### Surface energy and mean nearest-neighbour distance of films that contain indium

This table contains 17 films that contain indium with their surface energy and mean nearest-neighbour distance, calculated with PET-OMAD-S in UPET 0.3.1.

```
crystal            crystal structure    film  surface energy (J/m²)  mean nearest-neighbour distance (Å)
ScInN2(11-20)                   R-3m   9.8 Å                  2.121                               2.1517
GaInN2(010)                       Cm  15.1 Å                  1.550                               1.9742
GaIn3N4(11-20)                   R3m   8.6 Å                  1.377                               2.0347
YSc2InN4(100)                 I4/mmm  11.6 Å                  1.016                               2.2424
In2Ge2O7(110)                   C2/m  10.6 Å                  0.935                               1.8298
Al6In(100)                      C2/m   4.7 Å                  0.898                               2.7723
InN(001)                   rock salt   4.7 Å                  0.825                               2.2868
AlGa2In2P5(11-20)                R3m   7.9 Å                  0.757                               2.3879
InP(10-10)                  wurtzite  10.9 Å                  0.610                               2.5078
In2PN(11-20)                     R3m   7.6 Å                  0.582                               2.2152
AlInAs2(11-20)                   R3m   4.2 Å                  0.540                               2.4849
In3AsP2(11-20)                  P3m1   4.3 Å                  0.538                               2.5161
Al3InBAs5(11-20)                 R3m   5.9 Å                  0.526                               2.3239
In2BAs3(100)                    Imm2   7.8 Å                  0.411                               2.2496
NaInPtPb(110)                  F-43m   7.3 Å                  0.342                               2.9045
AgInTe2(11-20)                   R3m   4.6 Å                  0.201                               2.7149
InTe(001)                  rock salt  12.3 Å                  0.190                               3.0080
```

Among the crystals listed, mean nearest-neighbour distance is largest for InTe(001) and smallest for In2Ge2O7(110), with 3.0080 Å and 1.8298 Å respectively. Crystals with a larger mean nearest-neighbour distance tend to have a lower surface energy. Al6In(100) and In2BAs3(100) do not follow this tendency. The mean nearest-neighbour distance of Al6In(100) is larger (2.7723 Å vs. 2.2496 Å), yet its surface energy is higher than that of In2BAs3(100) (0.898 J/m² vs. 0.411 J/m²).